I run PBEsol calculations in VASP 6.6.1 for 13 crystals that contain niobium, and the table shows the resulting formation energy and minimum direct gap. No calculation goes into the mean atomic mass. The formula fixes it.

```
crystal               formation energy (eV/atom)  minimum direct gap (eV)  mean atomic mass (u)
NbCu3Te3Se (R3m)                          -0.310                     1.41                 93.16
NbFeP (half-Heusler)                      -0.797                     1.28                 59.91
LaNbS4 (I4_1/a)                           -1.333                     1.23                 60.01
NbCuSO2 (Cc)                              -1.544                     0.46                 44.10
NbVIr2O8 (Imm2)                           -1.772                     0.33                 54.69
Nb2ZnCdO7 (C2)                            -2.202                     3.19                 43.24
NbGaO4 (P2_1/c)                           -2.254                     2.33                 37.77
Li4TaNb2BiO12 (R3)                        -2.351                     2.09                 39.77
Na2TaNbO6 (C2)                            -2.610                     4.02                 41.58
TaNbO5 (Immm)                             -2.825                     2.04                 50.55
BaNaCeNbO6 (F-43m)                        -2.908                     2.18                 48.93
LaNbO4 (P2/c)                             -3.264                     3.58                 49.30
La2TaNbO8 (P2)                            -3.299                     3.69                 56.64
```

Crystals with a larger minimum direct gap mostly have a lower formation energy, though not without exception. Against this tendency, NbCu3Te3Se has a larger minimum direct gap than NbVIr2O8 (1.41 eV against 0.33 eV) and yet a higher formation energy (-0.310 eV/atom against -1.772 eV/atom). The crystals that contain oxygen (10 of them) have a mean formation energy of -2.503 eV/atom, the others one of -0.813 eV/atom.